Calculated band gaps across crystals of three elements

Calculations with HSE06@PBE in GPAW supply the band gaps of the 9 crystals of three elements gathered in the following table. Before these calculations, the structures were relaxed with another method, PBE. As for the mean atomic mass, it follows from the formula and involves no calculation.

| crystal | mean atomic mass (u) | band gap (eV) |
|---|---|---|
| MoTeO6 (Cmmm) | 39.9 | 2.2 |
| Li5TaO5 (C2/m) | 26.9 | 5.6 |
| Al6AsP5 (Cm) | 32.6 | 1.2 |
| Si2GeN4 (spinel) | 26.4 | 4.4 |
| Al5GaP6 (P31m) | 32.5 | 2.5 |
| Sr2HfO4 (I4/mmm) | 59.7 | 5.4 |
| Mg2TeS (P-4m2) | 52.1 | 2.4 |
| Zr2HfO6 (I4/mmm) | 50.8 | 5.4 |
| Al3As2N (I-4m2) | 40.8 | 0.9 |

Of the crystals listed, Li5TaO5 has the largest band gap, 5.6 eV, and Al3As2N the smallest, 0.9 eV. No clear connection between the mean atomic mass and the band gap appears in these data.